## Crystals of four elements: bulk modulus and band gap

I ran PBEsol calculations in the unnamed plane-wave code on 9 crystals of four elements to get their bulk modulus and band gap. The table gives the results.

```
crystal      structure  bulk modulus (GPa)  band gap (eV)
Cs2TiBr3Cl3        R3m                11.2           1.64
Li2HgSiSe4        Ama2                35.3           1.13
Ba2Ag2BiAs       P-3m1                45.1           0.00
ZnInAsTe           R3m                52.3           0.23
AlGa2AsN2         P3m1               113.4           0.00
Sc4PdPt3Sb4      P-43m               121.3           0.47
MgZr2N3Cl       P4/mmm               165.6           0.00
TiTaIrMo         F-43m               253.6           0.00
ZrNbMo2N4         P2/m               329.4           0.00
```

There is a tendency for the band gap to be smaller in crystals whose bulk modulus is higher, but it does not hold for every pair. Sc4PdPt3Sb4 does not fit this: its bulk modulus is higher than that of Ba2Ag2BiAs (121.3 GPa against 45.1 GPa), yet its band gap is larger (0.47 eV against 0.00 eV). The bulk modulus ranges from 11.2 GPa for Cs2TiBr3Cl3 to 329.4 GPa for ZrNbMo2N4. The 3 crystals that contain nitrogen have a mean bulk modulus of 202.8 GPa, the others one of 86.5 GPa. Measured band gaps are usually larger than those calculated with PBEsol. Keep in mind that calculations of this kind do not establish that the crystals can be made. Some exist only on paper.